**Crystals that contain molybdenum: calculated Young's modulus and volume per atom**

The table lists the Young's modulus and volume per atom of 13 crystals that contain molybdenum, as calculated with PBEsol in VASP 6.6.1.

```json
[
  {"crystal": "Ag2Mo (Immm)", "Young's modulus (GPa)": 110.0, "volume per atom (Å³)": 16.06},
  {"crystal": "TiMoP2 (Imm2)", "Young's modulus (GPa)": 279.1, "volume per atom (Å³)": 14.36},
  {"crystal": "TaMo2 (Cmcm)", "Young's modulus (GPa)": 297.4, "volume per atom (Å³)": 16.02},
  {"crystal": "WMo3N4 (P-3m1)", "Young's modulus (GPa)": 577.7, "volume per atom (Å³)": 9.84},
  {"crystal": "HfTiMo2 (P2/m)", "Young's modulus (GPa)": 139.2, "volume per atom (Å³)": 16.52},
  {"crystal": "MoN2 (P6_3/mmc)", "Young's modulus (GPa)": 545.8, "volume per atom (Å³)": 9.31},
  {"crystal": "AgMo (P2_1/m)", "Young's modulus (GPa)": 178.8, "volume per atom (Å³)": 15.99},
  {"crystal": "TaVMoP3 (P3m1)", "Young's modulus (GPa)": 334.1, "volume per atom (Å³)": 14.21},
  {"crystal": "CrMo (CsCl type)", "Young's modulus (GPa)": 313.4, "volume per atom (Å³)": 13.29},
  {"crystal": "NbMoN2 (P-6m2)", "Young's modulus (GPa)": 409.7, "volume per atom (Å³)": 10.27},
  {"crystal": "MoSiO4 (Cmmm)", "Young's modulus (GPa)": 413.2, "volume per atom (Å³)": 9.30},
  {"crystal": "NbMo (Cmme)", "Young's modulus (GPa)": 234.8, "volume per atom (Å³)": 16.32},
  {"crystal": "WMoO6 (P2_1/m)", "Young's modulus (GPa)": 224.0, "volume per atom (Å³)": 13.94}
]
```

The lowest Young's modulus was calculated for Ag2Mo and the highest for WMo3N4, with values of 110.0 GPa and 577.7 GPa respectively. Where the volume per atom is larger, the Young's modulus is mostly lower. Against the trend, a larger volume per atom is found for TaMo2 than for WMoO6 (16.02 Å³ and 13.94 Å³), whereas the Young's modulus of TaMo2 is higher: 297.4 GPa, compared with 224.0 GPa. Averaged over the 3 crystals that contain nitrogen, the Young's modulus is 511.1 GPa, while the remaining crystals average 252.4 GPa.